For 12 crystals of space group F-43m, lattice parameter a, Fermi velocity, minimum optical phonon frequency and density were calculated with PBEsol using GPAW and are tabulated below.

| crystal | a (Å) | mean Fermi velocity (×10⁵ m/s) | min. optical phonon at Γ (cm⁻¹) | density (g/cm³) |
|---|---|---|---|---|
| TiAlAgIr | 6.2161 | 2.8 | 88 | 10.4 |
| LuYAuOs | 6.8298 | 6.7 | 85 | 13.6 |
| Li2CdPt | 6.2913 | 7.9 | 134 | 8.6 |
| Li2PdSb | 6.3060 | 8.1 | 131 | 6.4 |
| KGaHg2 | 7.3361 | 8.7 | 56 | 8.6 |
| Li2CdAg | 6.4627 | 9.3 | 125 | 5.8 |
| ZnCd2Ge | 6.7463 | 9.7 | 61 | 7.8 |
| LiMgPtSn | 6.4195 | 9.8 | 121 | 8.7 |
| Li2CuSn | 6.2313 | 10.0 | 142 | 5.4 |
| LiGaAgPt | 6.1906 | 10.0 | 134 | 10.6 |
| Cd2AuSn | 6.9787 | 11.2 | 43 | 10.6 |
| AlCu2Ag | 6.0078 | 12.4 | 137 | 8.0 |

- The Fermi velocity is highest for AlCu2Ag (12.4 ×10⁵ m/s) and lowest for TiAlAgIr (2.8 ×10⁵ m/s).
- Across the table, Fermi velocity and minimum optical phonon frequency vary without a clear relation.
- For ZnCd2Ge the Fermi velocity is 9.7 ×10⁵ m/s and the minimum optical phonon frequency 61 cm⁻¹, for LiMgPtSn they are 9.8 ×10⁵ m/s and 121 cm⁻¹. Similar Fermi velocity, clearly different minimum optical phonon frequency.

Calculations of this kind cannot tell whether each crystal can be made, and some of them exist only on paper.